### Values of volume per atom and effective electron mass for crystals that contain arsenic

Here 9 crystals that contain arsenic are listed with volume per atom and effective electron mass. These values were calculated in VASP with PBE. The mean atomic mass is not a calculated result. It follows from the formula.

| crystal | structure | volume per atom (Å³) | electron mass (mₑ) | mean atomic mass (u) |
|---|---|---|---|---|
| KAs2HO6 | P2_1/c | 14.24 | 0.556 | 28.59 |
| LaAsO4 | Cmc2_1 | 12.92 | 0.649 | 46.30 |
| Al3Ga2SbAs2P2 | Cm | 23.62 | 0.107 | 55.39 |
| Cs3SbAsBr9 | P3m1 | 39.12 | 0.440 | 93.90 |
| B3SbAsP | P3m1 | 14.67 | 0.335 | 43.35 |
| Ga5As4P | I-4m2 | 23.13 | 0.026 | 67.93 |
| ScAlAs2 | P3m1 | 26.24 | 0.743 | 55.45 |
| Ga5AsP4 | I-4 | 21.38 | 0.083 | 54.74 |
| Al5GaAs5P | Pm | 23.10 | 0.327 | 50.85 |

In most pairs of crystals, the one with the larger volume per atom also has the higher mean atomic mass. One exception is KAs2HO6. Its volume per atom of 14.24 Å³ exceeds the 12.92 Å³ of LaAsO4. Its mean atomic mass, 28.59 u, is nevertheless lower than the 46.30 u of LaAsO4. At 39.12 Å³, Cs3SbAsBr9 has the largest volume per atom in the table. At the other end stands LaAsO4, with 12.92 Å³. Whether these crystals can all be made is not shown by such calculations. Some are purely hypothetical.